Volume per atom and density in crystals of space group P4/mmm that contain boron, calculated values

Below are 9 crystals of space group P4/mmm that contain boron. The columns give their volume per atom and density. These values come from PBEsol calculations in VASP 6.6.1. Mean atomic mass is taken from the formula. It is not part of the computed results.

| crystal | volume per atom (Å³) | density (g/cm³) | mean atomic mass (u) |
|---|---|---|---|
| AlBH6 | 4.85 | 1.9 | 5.48 |
| MgBH5 | 5.81 | 1.6 | 5.74 |
| BN | 9.34 | 2.2 | 12.41 |
| NaB | 12.82 | 2.2 | 16.90 |
| TiB | 10.33 | 4.7 | 29.34 |
| BAsCl6 | 20.96 | 3.0 | 37.30 |
| ZrB | 16.59 | 5.1 | 51.02 |
| LaAl2Ru2B | 16.42 | 6.8 | 67.64 |
| CaBI5 | 32.63 | 5.0 | 97.91 |

The mean atomic mass mostly grows with the volume per atom. A few crystals may break this pattern. BAsCl6 and LaAl2Ru2B go against this tendency. BAsCl6 has the larger volume per atom, 20.96 Å³ against 16.42 Å³. Yet its mean atomic mass is lower, 37.30 u against 67.64 u. Of all crystals here, CaBI5 has the largest volume per atom. Its value is 32.63 Å³. The smallest volume per atom is that of AlBH6, at 4.85 Å³.